Computed density, formation energy and volume per atom of crystals that contain lead

We look at 10 crystals that contain lead in this table. The density, formation energy and volume per atom were calculated with SevenNet-l3i5+D3(BJ), using SevenNet. The column for mean atomic mass needs no calculation. The formula gives it directly.

| crystal | structure | density (g/cm³) | mean atomic mass (u) | formation energy (eV/atom) | volume per atom (Å³) |
|---|---|---|---|---|---|
| Ba2TiPbO6 | Amm2 | 6.995 | 63 | -2.4824 | 14.854 |
| Cd4PbSeS4 | I-4m2 | 5.153 | 86 | -0.5863 | 27.842 |
| HfSi2PbN4O2 | P1 | 6.183 | 53 | -1.1583 | 14.230 |
| BaPbO3 | I4/mcm | 8.082 | 79 | -1.8045 | 16.130 |
| Ba2SnPbF8 | P4mm | 5.846 | 63 | -3.1724 | 17.813 |
| BaTi2PbO6 | R3m | 6.944 | 54 | -2.7725 | 12.824 |
| BaTi2PbO6 | P4mm | 6.894 | 54 | -2.7723 | 12.916 |
| Si5PbC6 | P31m | 5.196 | 35 | 0.0502 | 11.178 |
| BaTi2PbO6 | Imm2 | 6.931 | 54 | -2.7729 | 12.847 |
| ZrSnPb2O6 | Pmm2 | 8.266 | 72 | -1.9845 | 14.470 |

In most cases a higher mean atomic mass goes with a larger volume per atom. Take BaTi2PbO6 (R3m) and HfSi2PbN4O2. The mean atomic mass of BaTi2PbO6 (R3m) is higher, 54 u against 53 u. But its volume per atom is smaller, 12.824 Å³ against 14.230 Å³.

One caution: whether all of these crystals can actually be made is not something these calculations show. Some exist only on paper.